## Values of elastic constant C11 and bulk modulus calculated for crystals of two elements

For 9 crystals of two elements, the elastic constant C11 and bulk modulus were calculated with LDA. The calculations were performed with SIESTA, and the results are collected in the table.

| crystal | structure | C11 (GPa) | bulk modulus (GPa) |
|---|---|---|---|
| CdSe | rock salt | 155 | 80 |
| BP | P-6m2 | 406 | 73 |
| CdSe | NiAs type | 102 | 79 |
| MgBr2 | CdI2 type | 65 | 25 |
| TiC | zinc blende | 199 | 181 |
| CuCl | zinc blende | 78 | 71 |
| PtS2 | CdI2 type | 264 | 86 |
| TaN | WC type | 712 | 389 |
| FeNi3 | Cu3Au type | 364 | 269 |

In general, a higher bulk modulus is accompanied by a higher elastic constant C11. Counter to this tendency, the elastic constant C11 of TiC (199 GPa) is lower than that of BP (406 GPa), even though the bulk modulus of TiC is higher (181 GPa vs 73 GPa). The elastic constant C11 ranges from 65 GPa for MgBr2 to 712 GPa for TaN.